Minimum direct gap and energy above the bulk of single layers

VASP was used with PBE+D3(BJ) for all entries. The table holds minimum direct gap and energy above the bulk. It covers 9 single layers.

<table>
<tr><th>crystal</th><th>minimum direct gap (eV)</th><th>energy above the bulk (J/m²)</th></tr>
<tr><td>P</td><td>0.75</td><td>0.58</td></tr>
<tr><td>InSbTe2S</td><td>0.86</td><td>0.39</td></tr>
<tr><td>HfPtSe2S2</td><td>0.93</td><td>0.48</td></tr>
<tr><td>Bi2Sb2Te5S</td><td>1.04</td><td>0.40</td></tr>
<tr><td>MgSbSe3</td><td>1.18</td><td>0.36</td></tr>
<tr><td>CdGeBr6</td><td>1.50</td><td>0.20</td></tr>
<tr><td>Pt4Se7S</td><td>1.52</td><td>0.63</td></tr>
<tr><td>Ta2BiPS4O4</td><td>2.49</td><td>0.35</td></tr>
<tr><td>Li3AuH4O4</td><td>2.52</td><td>1.15</td></tr>
</table>

Compare the energy above the bulk with the minimum direct gap. No clear pattern appears. The top value of the energy above the bulk belongs to Li3AuH4O4: 1.15 J/m². The bottom value belongs to CdGeBr6: 0.20 J/m².